All values in the table below are results of calculations with PBE+rVV10L in VASP. They give the mean nearest-neighbour distance and net spin moment per atom of 8 crystals that contain nickel.

```
crystal           mean nearest-neighbour distance (Å)  net moment per atom (μB)
Fe6NiPt (P4/mmm)                               2.4978                      2.17
TaCoNiRu (F-43m)                               2.5989                      0.47
Mn2FeNi (P4/mmm)                               2.4628                      1.90
HfCoNiRu (F-43m)                               2.6354                      0.65
TiCoNiRu (F-43m)                               2.5542                      0.67
FeNi (P4/mmm)                                  2.4994                      1.61
MnZnNi2 (Pmmm)                                 2.5083                      1.08
CoNiCuRu (F-43m)                               2.5074                      1.01
```

The largest net spin moment per atom in the table belongs to Fe6NiPt, with 2.17 μB, and the smallest to TaCoNiRu, with 0.47 μB. Crystals with a larger net spin moment per atom tend to have a smaller mean nearest-neighbour distance.

A counterexample is provided by Fe6NiPt and Mn2FeNi. The net spin moment per atom is 2.17 μB for Fe6NiPt and 1.90 μB for Mn2FeNi, so that of Fe6NiPt is larger. The mean nearest-neighbour distance is 2.4978 Å for Fe6NiPt and 2.4628 Å for Mn2FeNi, so that of Fe6NiPt is larger. Averaged over the 3 crystals that contain iron, the net spin moment per atom is 1.89 μB, compared with 0.78 μB for the others.

Not all of these crystals are necessarily accessible in practice. Calculations of this kind do not settle the question, and some of the crystals exist only on paper.